## Point defects in crystals that contain strontium: change in volume per atom and density of states near the Fermi level

Recorded below are the change in volume per atom and density of states near the Fermi level of 10 point defects in crystals that contain strontium. Every value was calculated with PBEsol using the unnamed plane-wave code.

| crystal | crystal structure | defect | change in volume (%) | DOS within 0.4 eV of the Fermi level (states/eV per atom) |
|---|---|---|---|---|
| Sr2RuO4 | I4/mmm | Sb-doped, cell of 35 atoms | 1.944 | 0.377 |
| SrGa2NiPt | P4/nmm | Au-doped, cell of 30 atoms | 1.648 | 0.525 |
| SrYCoO4 | I4mm | Ba-doped, cell of 35 atoms | 1.306 | 0.277 |
| SrRuO3 | Cmcm | 16.7% N | 1.267 | 0.581 |
| Ba3SrCo4O12 | Pm | 12.5% Fe | 0.179 | 0.398 |
| Ba2SrSi6 | P-1 | K-doped, cell of 36 atoms | 0.128 | 0.320 |
| BaSrTa2O6 | P4/mmm | N-doped, cell of 40 atoms | 0.121 | 0.222 |
| SrNb2PbO6 | Fm-3m | Tl-doped, cell of 40 atoms | -0.124 | 0.282 |
| SrGa2Au2 | Cmme | Al-doped, cell of 30 atoms | -0.149 | 0.419 |
| SrCu5 | P6/mmm | 25% Zr | -3.474 | 0.492 |

No clear relation between the density of states near the Fermi level and the change in volume per atom appears in this table. No crystal in the table exceeds Sb-doped Sr2RuO4 in change in volume per atom (1.944 %), and none falls below SrCu5 with 25% Zr (-3.474 %).